Table of density of states near the Fermi level, degree of spin polarisation near the Fermi level and maximum atomic spin moment for crystals that contain cobalt

Listed here are 10 crystals that contain cobalt with their density of states near the Fermi level, degree of spin polarisation near the Fermi level and maximum atomic spin moment, as calculated with WC in GPAW 26.7.0. Before these calculations I relaxed the crystal structures with a different method, PBE.

```json
[
  {"crystal": "InCoNi", "structure": "P6_3/mmc", "DOS within 0.2 eV of the Fermi level (states/eV per atom)": 1.3, "degree of spin polarisation (%)": 48, "max. spin moment of an atom (μB)": 0.8},
  {"crystal": "CoNiSi", "structure": "half-Heusler", "DOS within 0.2 eV of the Fermi level (states/eV per atom)": 1.5, "degree of spin polarisation (%)": 63, "max. spin moment of an atom (μB)": 1.1},
  {"crystal": "Cd3CoCu3Ag", "structure": "P4mm", "DOS within 0.2 eV of the Fermi level (states/eV per atom)": 0.6, "degree of spin polarisation (%)": 39, "max. spin moment of an atom (μB)": 1.4},
  {"crystal": "Cd3CoAgAu3", "structure": "P4mm", "DOS within 0.2 eV of the Fermi level (states/eV per atom)": 0.6, "degree of spin polarisation (%)": 47, "max. spin moment of an atom (μB)": 1.4},
  {"crystal": "Cd3CoAgRu3", "structure": "P4mm", "DOS within 0.2 eV of the Fermi level (states/eV per atom)": 1.1, "degree of spin polarisation (%)": 5, "max. spin moment of an atom (μB)": 1.5},
  {"crystal": "Cd3CoAgPt3", "structure": "P4mm", "DOS within 0.2 eV of the Fermi level (states/eV per atom)": 0.8, "degree of spin polarisation (%)": 57, "max. spin moment of an atom (μB)": 1.6},
  {"crystal": "Co2Ir", "structure": "C2/m", "DOS within 0.2 eV of the Fermi level (states/eV per atom)": 1.5, "degree of spin polarisation (%)": 23, "max. spin moment of an atom (μB)": 1.7},
  {"crystal": "MnCo2Ni", "structure": "P4mm", "DOS within 0.2 eV of the Fermi level (states/eV per atom)": 1.5, "degree of spin polarisation (%)": 6, "max. spin moment of an atom (μB)": 1.7},
  {"crystal": "TiFeCoPt", "structure": "P4mm", "DOS within 0.2 eV of the Fermi level (states/eV per atom)": 0.9, "degree of spin polarisation (%)": 67, "max. spin moment of an atom (μB)": 2.2},
  {"crystal": "FeCo", "structure": "WC type", "DOS within 0.2 eV of the Fermi level (states/eV per atom)": 1.6, "degree of spin polarisation (%)": 51, "max. spin moment of an atom (μB)": 2.3}
]
```

I find no clear connection between maximum atomic spin moment and degree of spin polarisation near the Fermi level among these crystals. The highest degree of spin polarisation near the Fermi level in the table belongs to TiFeCoPt (67 %), the lowest to Cd3CoAgRu3 (5 %).